### Results for crystals that contain aluminium: minimum direct gaps

For 13 crystals that contain aluminium, the table gives the minimum direct gaps as calculated with revPBE in VASP. All structures used here had first been relaxed with PBE. The mean atomic mass is not a result of the calculations but follows directly from the formula.

```
crystal     structure  minimum direct gap (eV)  mean atomic mass (u)
Al2O3             R-3                     5.67                    20
Al2GaBN4           Cm                     3.11                    24
YAl4BN6          P3m1                     2.78                    24
Al2CS            P3m1                     2.20                    25
Sc3AlO6            R3                     4.48                    26
Al3Ga2BN6        P3m1                     2.85                    26
Al5AsP4           I-4                     2.04                    33
Al3In2BN6        P3m1                     0.27                    34
AlGaWO6       P-42_1m                     1.27                    42
Al2Ga2AsP3       Amm2                     1.47                    45
HfAlN2F         P-6m2                     1.95                    50
AlGa2As2P        Imm2                     1.17                    58
AlIn2As2P        P3m1                     0.44                    73
```

The minimum direct gap ranges from 0.27 eV for Al3In2BN6 to 5.67 eV for Al2O3. On the whole, a larger minimum direct gap goes with a lower mean atomic mass.

Sc3AlO6 and YAl4BN6 depart from this pattern. The minimum direct gap is larger for Sc3AlO6 (4.48 eV) than for YAl4BN6 (2.78 eV), yet the mean atomic mass of Sc3AlO6, at 26 u, is higher than the 24 u found for YAl4BN6. The tendency also fails for HfAlN2F and Al3In2BN6. Of the two, HfAlN2F has the larger minimum direct gap, at 1.95 eV against 0.27 eV, while its mean atomic mass (50 u) is higher than that of Al3In2BN6 (34 u). The mean minimum direct gap is 3.81 eV for the 3 crystals that contain oxygen and 1.83 eV for the others.